Calculated density of states near the Fermi level, degree of spin polarisation near the Fermi level and maximum atomic spin moment for crystals that contain oxygen

For 10 crystals that contain oxygen, revPBE calculations in FLEUR yield the density of states near the Fermi level, degree of spin polarisation near the Fermi level and maximum atomic spin moment shown in the table. A prior PBEsol relaxation fixes the structures used here. We take the mean atomic mass from the formula. It is not a calculation result.

| crystal | DOS within 0.2 eV of the Fermi level (states/eV per atom) | degree of spin polarisation (%) | mean atomic mass (u) | max. spin moment of an atom (μB) |
|---|---|---|---|---|
| Fe3SbO6 (R3) | 0.743 | 19.9 | 38.5 | 3.51 |
| Sr2NbRuO6 (I4/m) | 0.323 | 83.6 | 46.5 | 0.68 |
| TiTaO4 (R-3m) | 0.675 | 95.5 | 48.8 | 0.76 |
| Sr2RuSnO6 (I4/m) | 0.487 | 100.0 | 49.1 | 1.25 |
| La2ScRuO6 (Fm-3m) | 0.338 | 79.9 | 52.0 | 0.68 |
| BaSrRu2O6 (Fm-3m) | 0.485 | 3.1 | 52.3 | 1.00 |
| RuBiO3 (cubic perovskite) | 0.706 | 47.6 | 71.6 | 0.59 |
| Ce2AsO2 (I4/mmm) | 1.598 | 96.7 | 77.4 | 0.50 |
| Ce2SbO2 (I4/mmm) | 1.739 | 95.2 | 86.8 | 0.52 |
| Ce2BiO2 (I4/mmm) | 1.896 | 89.2 | 104.2 | 0.56 |

Fe3SbO6 has the largest maximum atomic spin moment in the table, at 3.51 μB, and Ce2AsO2 the smallest, at 0.50 μB. A higher mean atomic mass usually goes with a smaller maximum atomic spin moment in this set. Compare BaSrRu2O6 and Sr2NbRuO6. The mean atomic mass of BaSrRu2O6 is higher, 52.3 u against 46.5 u, yet its maximum atomic spin moment of 1.00 μB is larger than the 0.68 μB of Sr2NbRuO6.

The calculations say nothing about whether each of these crystals can be made. Some of them exist only on paper.